In this experiment 16 crystals of space group Amm2 that contain tin were calculated with PBEsol in VASP, and their volume per atom and density are set out below. Unlike the other quantities, the mean atomic mass requires no calculation beyond the formula.

```
crystal        mean atomic mass (u)  volume per atom (Å³)  density (g/cm³)
GaFe4Os2Sn                       99                  13.3           12.387
Ni2Pd4Sn3                       100                  15.8           10.515
Ni5AgSn2                         80                  13.3            9.952
In2Au2SnSb                      144                  24.3            9.834
ZrHfSn2Pb4O12                    76                  14.0            9.081
LiNi3Cu3Sn                       62                  12.1            8.424
In5Ni3Sn3Sb                     102                  21.9            7.770
In5Cu3Sn3Sb                     104                  23.3            7.384
La2Zn6Ge2Sn                      85                  19.5            7.229
BaCdSn2                         122                  33.1            6.112
ZnIn2SnSb4                      113                  32.8            5.707
Cu4Hg2GeSnS8                     69                  20.2            5.668
KScSn2O6                         42                  13.3            5.208
Ca2TiSnO6                        34                  12.5            4.551
Si3Ge4Sn                         62                  22.9            4.473
Li4SiSnAs4                       47                  20.5            3.850
```

The volume per atom ranges from 12.1 Å³ for LiNi3Cu3Sn to 33.1 Å³ for BaCdSn2. On the whole, the volume per atom is larger where the mean atomic mass is higher. The tendency fails for GaFe4Os2Sn relative to Li4SiSnAs4: the mean atomic mass is higher for GaFe4Os2Sn (99 u, as against 47 u), whereas the volume per atom is smaller (13.3 Å³, as against 20.5 Å³). The same holds for Ni2Pd4Sn3 relative to Si3Ge4Sn. Its mean atomic mass is higher (100 u against 62 u), while its volume per atom is smaller (15.8 Å³ against 22.9 Å³). Averaged over the 4 crystals that contain indium, the volume per atom is 25.6 Å³, against 17.5 Å³ for the others.